## Table of mean nearest-neighbour distance and surface energy for films that contain silver

The values in this table are mean nearest-neighbour distance and surface energy for 8 films that contain silver, calculated in SevenNet at the SevenNet-l3i5 level.

```
crystal         crystal structure    film  mean nearest-neighbour distance (Å)  surface energy (J/m²)
NaAgO(110)           half-Heusler   8.1 Å                               2.2593                   0.18
CuAgAs2S2(100)             Pmn2_1   7.8 Å                               2.2955                   0.23
Mg3Ag(0001)              P6_3/mmc  12.2 Å                               2.9790                   0.51
AgP2(001)                  P2_1/c  10.7 Å                               2.2734                   0.65
AlAg(11-20)               WC type   5.8 Å                               2.6665                   0.91
Ti3Ag(111)             Cu3Au type   7.0 Å                               2.8186                   1.04
AlAgO2(11-20)                R-3m   7.2 Å                               1.9112                   1.08
Al4CoAg(11-20)               R-3m   8.3 Å                               2.4063                   1.14
```

I could not see any consistent connection between the surface energies and the mean nearest-neighbour distances in this set.